# Computed volume per atom, formation energy and density of crystals of space group R3m that contain nitrogen

This table collects calculated volume per atom, formation energy and density for 13 crystals of space group R3m that contain nitrogen. The method throughout is LDA, and the program is SIESTA. The mean atomic mass is not a result of the calculations. It follows directly from the chemical formula.

| crystal | volume per atom (Å³) | formation energy (eV/atom) | density (g/cm³) | mean atomic mass (u) |
|---|---|---|---|---|
| InBN2 | 10.239 | -0.37 | 6.23 | 38 |
| Y3Sc3GaN7 | 11.995 | -2.12 | 5.63 | 41 |
| Sc2Ga2InN5 | 10.541 | -1.27 | 6.53 | 41 |
| NbVCN | 9.682 | -1.11 | 7.28 | 42 |
| LiInNCl | 14.796 | -1.06 | 4.80 | 43 |
| ZnSnN2 | 13.330 | -0.25 | 6.61 | 53 |
| ZrMoCN | 10.940 | -1.09 | 8.09 | 53 |
| Ga7As3N4 | 15.591 | -0.34 | 5.85 | 55 |
| BSbAsN | 16.645 | -0.05 | 5.52 | 55 |
| Hf2Ti2MoN5 | 10.084 | -2.06 | 10.19 | 62 |
| AlInSbN | 21.079 | -0.17 | 5.47 | 69 |
| Hf2Ti2TaN5 | 10.193 | -2.23 | 11.46 | 70 |
| ZrHf3CN3 | 11.527 | -2.10 | 12.26 | 85 |

The largest volume per atom in the table belongs to AlInSbN (21.079 Å³). The smallest volume per atom belongs to NbVCN (9.682 Å³). The density and the volume per atom tend to run in opposite directions here. Where the density is higher, the volume per atom is mostly smaller. Compare ZrHf3CN3 with NbVCN: the density of ZrHf3CN3 is higher (12.26 g/cm³ against 7.28 g/cm³), while its volume per atom is larger (11.527 Å³ against 9.682 Å³). This runs against the tendency. Although the atoms of ZrHf3CN3 take up more room than those of NbVCN, ZrHf3CN3 has the higher density. This is because its mean atomic mass is larger, 85 u compared with 42 u, which more than makes up for the larger volume per atom. The same departure from the tendency also appears for ZnSnN2 and InBN2: the density of ZnSnN2 is higher (6.61 g/cm³ versus 6.23 g/cm³), but its volume per atom is larger, at 13.330 Å³ compared with 10.239 Å³. The higher density of ZnSnN2 compared with InBN2, despite its larger volume per atom, comes from the mass of its atoms: on average they weigh 53 u, against 38 u for InBN2. Although the density of Y3Sc3GaN7 (5.63 g/cm³) is close to that of BSbAsN (5.52 g/cm³), their volumes per atom are well apart, at 11.995 Å³ and 16.645 Å³. Calculated volumes at the LDA level are usually slightly below measured values, and the densities therefore slightly above.